### Crystals of space group Imm2 compared by density, volume per atom and band gap

Here are 7 crystals of space group Imm2. Their density, volume per atom and band gap were calculated with LDA in SIESTA.

| crystal | density (g/cm³) | volume per atom (Å³) | band gap (eV) |
|---|---|---|---|
| HfIn2Cu2SnO8 | 7.47 | 12.417 | 0.0 |
| Mo3SnS8 | 5.08 | 18.073 | 0.0 |
| Si5Sn | 3.27 | 21.952 | 0.2 |
| AlGaInSb3 | 5.28 | 30.231 | 0.3 |
| SiGe5 | 4.89 | 22.157 | 0.4 |
| WMo3Se8 | 7.70 | 19.819 | 0.8 |
| Mg3Te2Se | 3.69 | 30.538 | 2.1 |

With almost equal volume per atom (30.231 Å³ and 30.538 Å³), AlGaInSb3 and Mg3Te2Se still differ clearly in band gap (0.3 eV and 2.1 eV). Where the volume per atom is larger, the band gap is mostly larger as well. One exception is AlGaInSb3. Its volume per atom is larger than that of WMo3Se8 (30.231 Å³ vs 19.819 Å³), but its band gap is smaller (0.3 eV vs 0.8 eV). Mean band gap: 0.1 eV for the 3 crystals that contain tin, 0.9 eV for the others.